The following table holds calculated Debye temperature and formation energy for 7 crystals of space group P4/mmm that contain carbon. The calculations used PET-OMAD-S and were run in UPET.

| crystal | elastic Debye temperature (K) | formation energy (eV/atom) |
|---|---|---|
| HfNbC2 | 567.1 | -0.848 |
| W2SiC | 303.8 | 0.816 |
| ZrTiCN | 749.7 | -1.443 |
| HfTaCN | 483.1 | -1.276 |
| Ca2YPC | 488.9 | -0.460 |
| TiMoC2 | 718.6 | -0.491 |
| HfWC2 | 479.3 | -0.425 |

The formation energy and the Debye temperature mostly move in opposite directions: crystals with a higher formation energy usually show a lower Debye temperature. TiMoC2 and HfTaCN depart from this pattern. The formation energy is higher for TiMoC2 (-0.491 eV/atom) than for HfTaCN (-1.276 eV/atom), yet the Debye temperature of TiMoC2, at 718.6 K, is higher than the 483.1 K found for HfTaCN. Of the crystals in the table, W2SiC has the highest formation energy, 0.816 eV/atom, and ZrTiCN the lowest formation energy, -1.443 eV/atom.